### Current results on volume per atom, shear modulus, transverse speed of sound and longitudinal speed of sound for crystals of three elements

In this round I calculated volume per atom, shear modulus, transverse speed of sound and longitudinal speed of sound for 15 crystals of three elements using MACE 0.3.16 with MACE-MPA-0, and I list the values here.

| crystal | volume per atom (Å³) | shear modulus (GPa) | transverse speed of sound (km/s) | longitudinal speed of sound (km/s) |
|---|---|---|---|---|
| Hf5GeN8 (Pm) | 15.3 | 43 | 2.3 | 4.29 |
| NiPdGe2 (P2_1/m) | 15.1 | 42 | 2.2 | 4.48 |
| Hf3Nb5N8 (Fmm2) | 11.1 | 168 | 4.0 | 7.26 |
| TiAl10W (P312) | 15.4 | 67 | 3.9 | 6.97 |
| In5As4P (Imm2) | 29.0 | 22 | 2.1 | 4.07 |
| Fe2CoNi (P2/m) | 11.5 | 51 | 2.5 | 5.21 |
| Ta3B2C (Amm2) | 11.9 | 100 | 2.7 | 5.10 |
| MgCu3O4 (P3m1) | 11.8 | 22 | 2.1 | 5.60 |
| In3Ag3Sb2 (Pmm2) | 26.6 | 9 | 1.1 | 2.69 |
| MnPtGe (P4_2/mmc) | 18.1 | 24 | 1.6 | 3.95 |
| GaAl3As4 (P-43m) | 23.5 | 35 | 3.0 | 5.62 |
| SnPb3Se4 (Cmmm) | 29.6 | 21 | 1.7 | 3.13 |
| Ti2Co3Si4 (P-3m1) | 14.0 | 53 | 3.2 | 6.68 |
| HfTaO4 (P2_1/c) | 12.3 | 63 | 2.6 | 5.62 |
| NaTa2O5 (Cmmm) | 12.6 | 64 | 2.9 | 5.82 |

The volume per atom ranges from 11.1 Å³ for Hf3Nb5N8 to 29.6 Å³ for SnPb3Se4. I see a general tendency for a higher shear modulus to go with a smaller volume per atom. The trend fails for TiAl10W and MgCu3O4. TiAl10W leads in shear modulus, 67 GPa to 22 GPa, and yet its volume per atom of 15.4 Å³ is larger than the 11.8 Å³ of MgCu3O4. The 3 crystals that contain oxygen have a mean volume per atom of 12.2 Å³, while the others average 18.4 Å³.